Using VASP 6.6.1 at the optB88-vdW level, we calculated the Fermi velocities of 7 crystals of space group R3m. The values are listed below. The crystal structures had been relaxed with PBE before these calculations were carried out. Note the mean atomic mass column: it comes straight from the formula rather than from the calculations.

```
crystal,mean Fermi velocity (×10⁵ m/s),mean atomic mass (u)
MgIrP2,4.94,69.62
MgIrAs2,4.65,91.59
BaHfBiSb,5.60,161.64
MgIrSb2,5.09,115.01
TiTaAlC,3.55,66.95
NiSnAs2,5.13,81.81
GeSn2C,4.53,80.52
```

BaHfBiSb has the highest Fermi velocity in the table, at 5.60 ×10⁵ m/s, whereas the lowest Fermi velocity belongs to TiTaAlC, at 3.55 ×10⁵ m/s. The mean atomic mass and the Fermi velocity broadly move together. A crystal with a higher mean atomic mass will usually have a higher Fermi velocity, though not always. The trend does not hold everywhere. Compare MgIrAs2 and MgIrP2, with a mean atomic mass of 91.59 u and 69.62 u respectively. Although MgIrAs2 has the higher mean atomic mass, its Fermi velocity of 4.65 ×10⁵ m/s is lower than the 4.94 ×10⁵ m/s found for MgIrP2.